## Band gaps in crystals of space group P6_3mc

For 9 crystals of space group P6_3mc, band gaps were calculated with PW91, using FLEUR MaX-R8.1. The results are collected below. Structure relaxation had been done beforehand with PBEsol. Unlike the other values, the mean atomic mass comes directly from the formula.

```
crystal  mean atomic mass (u)  band gap (eV)
SiGe                     50.4          0.285
SnC                      65.4          0.876
ZrSiC2                   35.8          0.698
HgS                     116.3          0.000
TiSiC2                   25.0          1.001
CdHgS2                   94.3          0.197
SiC                      20.0          2.263
ZnS                      48.7          2.226
HfSiC2                   57.6          1.057
```

For most crystals, the higher the mean atomic mass, the smaller the band gap. Compare HfSiC2 and ZrSiC2. With 57.6 u, the mean atomic mass of HfSiC2 is higher than the 35.8 u of ZrSiC2, yet its band gap, 1.057 eV, is larger than 0.698 eV. The values TiSiC2 1.001 eV, ZrSiC2 0.698 eV, HfSiC2 1.057 eV show that the band gap is not monotonic down the group. The band gap ranges from 0.000 eV for HgS to 2.263 eV for SiC.